In this exercise we look at 14 films that contain oxygen. For each one, the surface energy and band gap were calculated with PBE, using GPAW.

| crystal | crystal structure | film | surface energy (J/m²) | band gap (eV) |
|---|---|---|---|---|
| Bi2SO2(101) | I4/mmm | 3.7 Å | 0.24 | 1.798 |
| TiNbO4(010) | Cmmm | 13.6 Å | 0.42 | 0.000 |
| BaSrCuO3(100) | C2/m | 13.0 Å | 0.43 | 0.000 |
| Ta2O5(110) | Cmmm | 3.7 Å | 0.54 | 2.845 |
| CdMoSnO6(11-20) | P312 | 10.7 Å | 0.71 | 1.901 |
| MgNb2O6(100) | P-42_1m | 7.1 Å | 0.81 | 2.902 |
| SiGeO4(110) | I4_1md | 6.5 Å | 0.83 | 2.833 |
| MgZn2O3(010) | Imm2 | 14.7 Å | 0.91 | 1.581 |
| Rh2O3(0001) | R-3c | 9.3 Å | 1.16 | 0.441 |
| ZrO2(100) | P4_2/nmc | 9.1 Å | 1.33 | 2.897 |
| Sr2CuO3(100) | Immm | 5.3 Å | 1.48 | 0.000 |
| ZrHfO4(010) | Pc | 10.1 Å | 1.68 | 3.353 |
| MgO(110) | rock salt | 15.0 Å | 2.15 | 2.128 |
| GeO2(001) | rutile | 4.4 Å | 2.16 | 0.485 |

Of all the crystals listed, GeO2(001) has the highest surface energy, 2.16 J/m², while Bi2SO2(101) has the lowest, 0.24 J/m². Comparing band gap with surface energy, we find no clear relation between the two in this table. A useful pair to look at is Ta2O5(110) and ZrO2(100). With a band gap of 2.845 eV and 2.897 eV they are close, yet the surface energy is 0.54 J/m² for Ta2O5(110) and 1.33 J/m² for ZrO2(100).